# Minimum direct gaps for crystals that contain tellurium

Calculated values of minimum direct gaps follow for 9 crystals that contain tellurium. Method: r2SCAN. Program: GPAW. The structures used here were relaxed in advance at the r2SCAN+D3(BJ) level. The mean atomic mass comes from the formula, not from the calculations.

```
crystal            mean atomic mass (u)  minimum direct gap (eV)
TeH2O3 (P1)                       29.60                    4.242
Ga2TeSe (R3m)                     86.50                    0.877
WMoTeSe3 (P3m1)                  107.38                    0.847
Hf2TeSeS2 (Pm)                   104.61                    0.403
In4Te2SeS (Cm)                   103.19                    0.561
GaTlTeSe (R3m)                   120.17                    0.302
InTe (P6_3/mmc)                  121.21                    0.807
Al8Te4Se3S (P3m1)                 62.20                    1.654
In2TeSe (P-6m2)                  109.05                    0.399
```

Crystals with a larger minimum direct gap mostly have a lower mean atomic mass. Not every pair follows the tendency. WMoTeSe3 has a larger minimum direct gap than In4Te2SeS (0.847 eV and 0.561 eV), but its mean atomic mass is higher (107.38 u and 103.19 u). The smallest minimum direct gap is that of GaTlTeSe, 0.302 eV. The largest is that of TeH2O3, 4.242 eV.

Not all of these crystals need be possible to make. Some of them exist only on paper, and calculations like these cannot tell which.